**Mean nearest-neighbour distance, interlayer binding energy, band gap and layer spacing of sheets that contain selenium**

For 7 sheets that contain selenium, the mean nearest-neighbour distance, interlayer binding energy, band gap and layer spacing given here were computed with LDA, using SIESTA 5.4.2.

```
crystal                            form  mean nearest-neighbour distance (Å)  binding energy of the two layers (J/m²)  band gap (eV)  layer spacing (Å)
PtSe2           turned 180°, Se over Se                               2.5071                                    0.204           0.83               6.20
MoSe2     turned 180°, Se over a hollow                               2.5275                                    0.236           1.23               6.48
MoSeS               parallel, S over Se                               2.4344                                    0.160           1.10               6.83
ZnSnSe2            parallel, Se over Zn                               2.5598                                    0.272           0.53               7.67
Ga2TeSe   turned 180°, Te over a hollow                               2.4909                                    0.190           0.83               7.96
Cr2TeSe2  parallel, Te over a deeper Se                               2.5408                                    0.387           0.00               8.85
Bi2TeSe2        turned 180°, Se over Bi                               2.9384                                    0.291           0.68               9.74
```

As a rule, though with exceptions, a crystal whose interlayer binding energy is higher also has a larger mean nearest-neighbour distance. Among the crystals that break the pattern are Cr2TeSe2 and ZnSnSe2, where a higher interlayer binding energy for Cr2TeSe2 (0.387 J/m² against 0.272 J/m²) goes with a smaller mean nearest-neighbour distance (2.5408 Å against 2.5598 Å). At 0.387 J/m², the interlayer binding energy of Cr2TeSe2 is the highest listed, whereas that of MoSeS, at 0.160 J/m², is the lowest.